For this part of the report we calculated the distance to the site's neighbours, maximum atomic spin moment, gap between filled and empty levels and substitution energy of 10 point defects in crystals that contain oxygen using rVV10 in the unnamed code, and the results are collected in the table.

```
crystal   crystal structure                      defect  mean distance to neighbours (Å)  max. spin moment of an atom (μB)  gap between filled and empty levels (eV)  substitution energy (eV)
AgNO2                  Imm2   S-doped, cell of 32 atoms                             1.54                             0.127                                      0.46                     −1.56
MoO3                 P2_1/m  In-doped, cell of 32 atoms                             2.13                             1.334                                      0.43                      7.67
SrBi2O4                C2/m   P-doped, cell of 28 atoms                             2.56                             0.510                                      0.41                      4.75
PbO                    Pbcm  In-doped, cell of 32 atoms                             2.27                             0.089                                      0.40                      0.62
HgO                    Pnma   P-doped, cell of 32 atoms                             2.38                             0.271                                      0.30                      2.05
NiO2              CdI2 type  Co-doped, cell of 54 atoms                             1.89                             0.654                                      0.25                     −0.47
PdN2O6               P2_1/c  Si-doped, cell of 36 atoms                             1.58                             0.408                                      0.22                     −4.52
CrO3                   Ama2   F-doped, cell of 32 atoms                             1.89                             0.287                                      0.16                     −0.06
MnFeH4O4               P2/m  Cu-doped, cell of 40 atoms                             2.23                             4.177                                      0.00                      1.47
CuSiO3                 Pmma  Li-doped, cell of 40 atoms                             1.92                             0.623                                      0.00                     −2.43
```

Crystals with a larger distance to the site's neighbours mostly also have a higher substitution energy. This does not hold for In-doped PbO and In-doped MoO3, though: the distance to the site's neighbours of In-doped PbO is larger (2.27 Å compared with 2.13 Å), yet its substitution energy is lower than that of In-doped MoO3 (0.62 eV compared with 7.67 eV). The substitution energy ranges from −4.52 eV for Si-doped PdN2O6 up to 7.67 eV for In-doped MoO3. The defect energies are for neutral defects, where atoms are exchanged with the pure elements.